Screening of crystals that contain sodium: shear modulus and longitudinal speed of sound

For each of 13 crystals that contain sodium, the shear modulus and longitudinal speed of sound given in the table were obtained from PET-OMat-S calculations carried out with UPET 0.3.1.

| crystal | structure | shear modulus (GPa) | longitudinal speed of sound (km/s) |
|---|---|---|---|
| NaCo4Sb12 | Im-3 | 48.97 | 4.4 |
| NaGa2CuTe4 | I-42m | 11.49 | 3.2 |
| Na2NiCl4 | Pbam | 14.15 | 4.2 |
| NaLi2As | Heusler | 24.05 | 4.8 |
| NaSrP | P4/nmm | 11.45 | 4.1 |
| K2NaAlP2 | Ibam | 16.76 | 4.8 |
| Na4PdPtAs4 | C2/m | 12.31 | 3.0 |
| Na2NiF6 | Fm-3m | 12.61 | 3.8 |
| NaAlHg2S4 | I-42m | 13.23 | 3.6 |
| Na4VO4 | I-4 | 16.42 | 5.1 |
| Na4Ag5P3 | P-1 | 8.10 | 3.4 |
| Na2TaNbS6 | R3 | 13.82 | 3.8 |
| Na3InCo2O6 | C2/m | 66.46 | 6.2 |

Among the crystals in the table, Na3InCo2O6 has the highest longitudinal speed of sound, at 6.2 km/s, and Na4PdPtAs4 has the lowest longitudinal speed of sound, at 3.0 km/s. The data suggest a general tendency: where the longitudinal speed of sound is higher, the shear modulus is usually higher too. NaSrP and NaAlHg2S4 go against this tendency. NaSrP has the higher longitudinal speed of sound of the two (4.1 km/s against 3.6 km/s). Yet its shear modulus is lower: 11.45 GPa against 13.23 GPa. Another departure is seen for Na4VO4 relative to NaCo4Sb12, where a higher longitudinal speed of sound of 5.1 km/s, against 4.4 km/s, is accompanied by a shear modulus that is lower (16.42 GPa as opposed to 48.97 GPa for NaCo4Sb12).